# Calculated Fermi velocity and volume per atom of crystals that contain antimony

We calculate the Fermi velocity and volume per atom of 7 crystals that contain antimony with rev-vdW-DF2 in CP2K, and the following table reports the results. The mean atomic mass does not come from the calculations. It follows directly from the formula.

| crystal | mean Fermi velocity (×10⁵ m/s) | volume per atom (Å³) | mean atomic mass (u) |
|---|---|---|---|
| Li2PtSb (F-43m) | 7.9 | 16.221 | 82.68 |
| Li2PdSb (F-43m) | 7.7 | 16.421 | 60.52 |
| LiPd2Sb (Heusler) | 7.4 | 16.474 | 85.39 |
| ScSb (rock salt) | 6.6 | 25.450 | 83.36 |
| Cu2AgSb (F-43m) | 6.4 | 17.450 | 89.18 |
| TaSbCl (P3m1) | 5.4 | 22.524 | 112.72 |
| TaSbBr (P3m1) | 4.8 | 24.194 | 127.54 |

The volume per atom spans a range from 16.221 Å³ for Li2PtSb to 25.450 Å³ for ScSb. Crystals with a larger volume per atom mostly have a lower Fermi velocity. Compare ScSb with TaSbCl. The volume per atom of ScSb is larger (25.450 Å³ against 22.524 Å³), while its Fermi velocity is higher (6.6 ×10⁵ m/s against 5.4 ×10⁵ m/s). Averaged over the 3 crystals that contain lithium, the volume per atom is 16.372 Å³. For the rest of the table it is 22.404 Å³.